**Calculated formation energy, density and mean nearest-neighbour distance of crystals of space group Amm2**

We calculated the formation energy, density and mean nearest-neighbour distance of 10 crystals of space group Amm2 with PBEsol, using VASP, and collected the results in the table below. The mean atomic mass is not a calculated result. It follows from the formula.

<table>
<tr><th>crystal</th><th>formation energy (eV/atom)</th><th>mean atomic mass (u)</th><th>density (g/cm³)</th><th>mean nearest-neighbour distance (Å)</th></tr>
<tr><td>Au2SiCO</td><td>0.410</td><td>90.0</td><td>10.92</td><td>2.00</td></tr>
<tr><td>BaTiS3</td><td>-1.688</td><td>56.3</td><td>4.28</td><td>2.52</td></tr>
<tr><td>MoPN3</td><td>-0.454</td><td>33.8</td><td>4.24</td><td>1.71</td></tr>
<tr><td>NaLiB2Cl8</td><td>-1.246</td><td>27.9</td><td>2.01</td><td>1.98</td></tr>
<tr><td>NbTlF8</td><td>-2.536</td><td>44.9</td><td>5.43</td><td>1.99</td></tr>
<tr><td>PtIr3Ru2Si3</td><td>-0.368</td><td>117.6</td><td>14.16</td><td>2.36</td></tr>
<tr><td>Ga3InAs3P</td><td>-0.260</td><td>72.5</td><td>5.15</td><td>2.45</td></tr>
<tr><td>La2PtSi6</td><td>-0.586</td><td>71.3</td><td>5.92</td><td>2.53</td></tr>
<tr><td>Nb2CN</td><td>-0.943</td><td>53.0</td><td>8.18</td><td>2.18</td></tr>
<tr><td>Al3GaSb4</td><td>-0.109</td><td>79.7</td><td>4.54</td><td>2.66</td></tr>
</table>

Au2SiCO has the highest formation energy in the table, at 0.410 eV/atom. NbTlF8 has the lowest formation energy, at -2.536 eV/atom. On the whole, the mean atomic mass and the formation energy rise together, though not in every case. The tendency does not hold for BaTiS3 and MoPN3. With 56.3 u, BaTiS3 has a higher mean atomic mass than MoPN3 (33.8 u), while its formation energy, -1.688 eV/atom, is lower than that of MoPN3 (-0.454 eV/atom). NbTlF8 and NaLiB2Cl8 break the pattern too. With 44.9 u, NbTlF8 has the higher mean atomic mass of the two, while NaLiB2Cl8 has 27.9 u. Even so, NbTlF8 has the lower formation energy: -2.536 eV/atom, compared with -1.246 eV/atom for NaLiB2Cl8. Crystals that contain silicon (3 of them) average -0.181 eV/atom in formation energy, against -1.034 eV/atom for the remainder.